## Mean nearest-neighbour distance and band gap computed for a set of films that contain gallium

The values of mean nearest-neighbour distance and band gap shown here for 8 films that contain gallium were obtained from calculations with LDA, run in the unnamed plane-wave code.

```
crystal           crystal structure                    film  mean nearest-neighbour distance (Å)  band gap (eV)
GaAlP2(11-20)                  P3m1                   7.6 Å                                2.303            1.7
InGaZnO4(11-20)                 R3m                   8.2 Å                                1.921            1.5
Ga2O3(001)                     C2/m                  22.3 Å                                1.836            1.3
Ga2In3As2P3(010)               Imm2                   8.1 Å                                2.431            0.9
Al2GaP3(11-20)                 P3m1                   9.6 Å                                2.322            0.9
GaSb(11-20)                       –  8 Å, Sb at the surface                                2.596            0.9
Ga2BiAs(11-20)                  R3m                   6.3 Å                                2.502            0.0
Al3GaIn2As6(100)               C2/m                  20.4 Å                                2.596            0.0
```

There is a general tendency for a larger mean nearest-neighbour distance to go with a smaller band gap. The tendency does not hold for GaAlP2(11-20) and Ga2O3(001). Although the mean nearest-neighbour distance of GaAlP2(11-20) is larger (2.303 Å compared with 1.836 Å), its band gap of 1.7 eV is larger than the 1.3 eV of Ga2O3(001).